**Crystals of space group P-6m2 that contain arsenic compared by densities of states near the Fermi level**

This table holds densities of states near the Fermi level for 15 crystals of space group P-6m2 that contain arsenic. The values come from r2SCAN calculations run in VASP 6.6.1. Structural relaxation was done beforehand, with PBE. The mean atomic mass needs no calculation, since the formula already fixes it.

| crystal | mean atomic mass (u) | DOS within 0.2 eV of the Fermi level (states/eV per atom) |
|---|---|---|
| KGeAsCl2 | 51.5 | 1.15 |
| KSnAsCl2 | 60.7 | 0.74 |
| Cr2AsP | 52.5 | 0.53 |
| Mn2SbAs | 76.6 | 0.47 |
| Hg6AsP | 163.7 | 0.39 |
| Nb2AsP | 72.9 | 0.39 |
| Sr2Ag2PbAs | 112.2 | 0.38 |
| GaIr2As | 132.3 | 0.36 |
| Ti2GaAs3 | 65.0 | 0.33 |
| Al4AsPTe3 | 66.3 | 0.21 |
| KMoAsCl2 | 56.2 | 0.18 |
| Sc2AlAs3 | 56.9 | 0.16 |
| Ag6AsP | 94.1 | 0.15 |
| Al4AsPS3 | 34.4 | 0.13 |
| Al4AsPSe3 | 50.1 | 0.12 |

In this table, the mean atomic mass and the density of states near the Fermi level are not related in any clear way. The mean atomic mass hardly differs between KGeAsCl2 and Cr2AsP, at 51.5 u and 52.5 u, while the density of states near the Fermi level is 1.15 states/eV per atom for KGeAsCl2 and 0.53 states/eV per atom for Cr2AsP.